**Crystals that contain antimony and their mean nearest-neighbour distance and formation energy**

This page gathers mean nearest-neighbour distance and formation energy for 19 crystals that contain antimony. None of these numbers are measured. They come from PBEsol calculations run in VASP. The mean atomic mass does not come out of the calculations but follows from the chemical formula.

| crystal | structure | mean atomic mass (u) | mean nearest-neighbour distance (Å) | formation energy (eV/atom) |
|---|---|---|---|---|
| BiSb3 | Fm-3m | 143.6 | 3.28 | 0.17 |
| HoSb | rock salt | 143.3 | 3.06 | −0.90 |
| SrHfBi2Sb2 | Aem2 | 154.6 | 3.04 | −0.32 |
| Cs2AgSbBr6 | P4/mmm | 97.5 | 2.94 | −1.18 |
| GaAlSb2 | R-3m | 85.1 | 2.84 | 0.03 |
| AlIn3Sb4 | P-43m | 107.3 | 2.74 | −0.08 |
| TaNb3Zn2Ge4Sb2 | I4mm | 93.7 | 2.69 | −0.12 |
| Ga2In3Sb4As | R3m | 104.6 | 2.69 | −0.10 |
| Al3Ga4InSb8 | R3m | 90.5 | 2.66 | −0.10 |
| In6SbAs4P | Cm | 95.1 | 2.61 | −0.16 |
| In7Sb2P5 | R3m | 85.9 | 2.58 | −0.12 |
| InNi2Sb | Pmn2_1 | 88.5 | 2.56 | −0.19 |
| Al5In2Sb2As5 | R3m | 70.2 | 2.53 | −0.25 |
| Al2SbAs2P | Cm | 59.4 | 2.43 | −0.13 |
| Al3Ga3Sb2P4 | Cm | 54.8 | 2.40 | −0.33 |
| Ga5Sb4N | Imm2 | 85.0 | 2.38 | −0.03 |
| K3SbO4 | P2/c | 37.9 | 2.23 | −1.63 |
| B2SbAs | Cm | 54.6 | 2.12 | 0.24 |
| BaNi2Sb2O8 | R-3 | 48.2 | 2.01 | −1.37 |

On the whole, a higher mean atomic mass goes with a larger mean nearest-neighbour distance in this table. Expect some exceptions. Not every pair follows this. For In6SbAs4P the mean atomic mass is 95.1 u and the mean nearest-neighbour distance is 2.61 Å. For GaAlSb2 they are 85.1 u and 2.84 Å. So the higher mean atomic mass here comes with the smaller mean nearest-neighbour distance. BiSb3 comes out on top in mean nearest-neighbour distance, at 3.28 Å, while BaNi2Sb2O8 sits at the bottom with 2.01 Å.